### Volume per atom, density and formation energy across crystals that contain zirconium

What follows is a table of 14 crystals that contain zirconium. The volume per atom, density and formation energy in it were calculated at the r2SCAN level with the unnamed plane-wave code. Bear in mind that some of these crystals exist only on paper, and calculations of this kind cannot tell whether all of them can be made.

```
crystal,structure,volume per atom (Å³),density (g/cm³),formation energy (eV/atom)
Zr2HfTiO8,Cmm2,12.150,6.11,-3.59
Ba3ZrTi2O9,P-3m1,13.402,6.14,-3.47
NaLaZr2O6,P4/mmm,13.928,5.25,-3.43
Zr3NbO8,Pmmm,10.807,6.33,-3.38
Zr3GeO8,I-42m,10.998,5.97,-3.27
BaZr2SnO6,Pmm2,14.763,6.01,-3.10
ZrHf3Ti2N6,C2/m,11.048,10.10,-1.89
Zr3Ti2NbN6,C2/m,11.066,6.83,-1.76
ZrHf3Se8,P2/m,25.389,6.86,-1.42
ZrHfTa4Nb6N12,Cm,10.812,11.00,-1.37
ZrNb3CN3,Amm2,11.286,7.80,-1.22
ZrV2CN2,P3m1,9.933,6.50,-1.08
Zr3C,R-3c,19.068,6.22,-0.49
ZrW2N3,I4/mmm,10.724,12.93,-0.48
```

- If you sort by density, ZrW2N3 comes out on top with 12.93 g/cm³ and NaLaZr2O6 at the bottom with 5.25 g/cm³.
- As a rough rule, crystals with a higher formation energy here also tend to have a higher density, though not in every case.
- For Zr3C and ZrHf3Ti2N6, the formation energy is -0.49 eV/atom and -1.89 eV/atom, and the density is 6.22 g/cm³ and 10.10 g/cm³. Here the crystal with the higher formation energy has the lower density, against the tendency.
- Zr3GeO8 and Ba3ZrTi2O9 are also an exception. The formation energy of Zr3GeO8 (-3.27 eV/atom) is higher than that of Ba3ZrTi2O9 (-3.47 eV/atom), and still the density of Zr3GeO8 (5.97 g/cm³) is lower than the 6.14 g/cm³ of Ba3ZrTi2O9.
- Averaged over the 6 crystals that contain nitrogen, the density comes to 9.19 g/cm³, compared with 6.11 g/cm³ for the remaining ones.